## Computed band gap and mean nearest-neighbour distance of selected crystals that contain bromine

The following values of the band gap and mean nearest-neighbour distance refer to 7 crystals that contain bromine and were obtained from PBEsol calculations performed with VASP.

\begin{tabular}{lrr}
\hline
crystal & band gap (eV) & mean nearest-neighbour distance (Å) \\
\hline
TlBr (CsCl type) & 1.59 & 3.3900 \\
Rb5Br2Cl3 (Immm) & 4.41 & 3.2908 \\
Cs2LiBiBr6 (Fm-3m) & 2.85 & 2.9511 \\
CsBr2Cl (P4/mmm) & 1.69 & 2.7469 \\
K2TiBr2Cl4 (Imm2) & 1.46 & 2.6259 \\
TlCu2Br3 (Cmcm) & 1.79 & 2.5824 \\
Na2IBrO6 (Cm) & 3.87 & 1.8451 \\
\hline
\end{tabular}

Comparing the band gap with the mean nearest-neighbour distance across the table reveals no evident trend. The largest band gap in the table belongs to Rb5Br2Cl3 (4.41 eV), the smallest to K2TiBr2Cl4 (1.46 eV).